Table of densities of states near the Fermi level for crystals that contain boron

We calculated the densities of states near the Fermi level of 14 crystals that contain boron with LDA. The calculations were run in FLEUR MaX-R8.1. The results are in the table. Before these calculations, the structures had been relaxed with a different method, rev-vdW-DF2. Unlike the other columns, the mean atomic mass is not calculated. It is taken from the formula.

```
crystal,structure,DOS within 0.2 eV of the Fermi level (states/eV per atom),mean atomic mass (u)
AlBAsN,P3m1,0.132,31.7
AlBPN,P3m1,0.135,20.7
BN,WC type,0.217,12.4
BSbN2,R3m,0.241,40.1
B2TeC,P3m1,0.256,40.3
AlBSbN,P3m1,0.261,43.4
AlBP2,C2/m,0.261,24.9
B2PN,P-3m1,0.287,16.7
B2SbN,P-3m1,0.296,39.3
InBSbN,P3m1,0.314,65.3
FeBN2,P-6m2,0.416,23.7
NiBN2,P-6m2,0.433,24.4
RuBPN,P-6m2,0.551,39.2
FeBPN,P-6m2,0.631,27.9
```

The highest density of states near the Fermi level belongs to FeBPN, with 0.631 states/eV per atom. The lowest density of states near the Fermi level belongs to AlBAsN, with 0.132 states/eV per atom. There is no clear trend between mean atomic mass and density of states near the Fermi level in this set of crystals.

In the series AlBPN 0.135 states/eV per atom, AlBAsN 0.132 states/eV per atom, AlBSbN 0.261 states/eV per atom, one element moves down its group. The density of states near the Fermi level does not change in one direction only. The mean density of states near the Fermi level is 0.197 states/eV per atom for the 4 crystals that contain aluminium. It is 0.364 states/eV per atom for the other crystals. The mean atomic mass of B2SbN (39.3 u) is close to that of RuBPN (39.2 u). The density of states near the Fermi level is not close, though. It is 0.296 states/eV per atom for B2SbN and 0.551 states/eV per atom for RuBPN.